**Comparing densities of states near the Fermi level across crystals that contain zirconium**

For this part of the report we calculated the densities of states near the Fermi level of 8 crystals that contain zirconium using PBEsol in FLEUR MaX-R8.1, and the results are collected in the table. Before these calculations, the crystal structures had been relaxed with PBE. The mean atomic mass in the table is not a calculated result, since it follows directly from the formula.

```
crystal,DOS within 0.2 eV of the Fermi level (states/eV per atom),mean atomic mass (u)
ZrNb2C (P6_3/mmc),1.1,72.26
Zr2CoP (P2_1/m),0.8,68.09
ZrVSi2 (Pmc2_1),0.7,49.58
ZrZn3 (P6_3/mmc),0.4,71.84
Zr2VCN2 (P3m1),0.4,45.57
ZrHfTiN3 (P3m1),0.4,59.93
ZrSi (Pnma),0.3,59.65
Zr2TiC3 (Immm),0.2,44.39
```

Of all the crystals in the table, ZrNb2C has the highest density of states near the Fermi level (1.1 states/eV per atom) and Zr2TiC3 the lowest (0.2 states/eV per atom). In general, the density of states near the Fermi level and the mean atomic mass go up together, although not in every case. One case that goes against this is ZrVSi2 compared with ZrZn3. With a density of states near the Fermi level of 0.7 states/eV per atom against 0.4 states/eV per atom, ZrVSi2 has the higher density of states near the Fermi level, but its mean atomic mass of 49.58 u is lower than the 71.84 u of ZrZn3.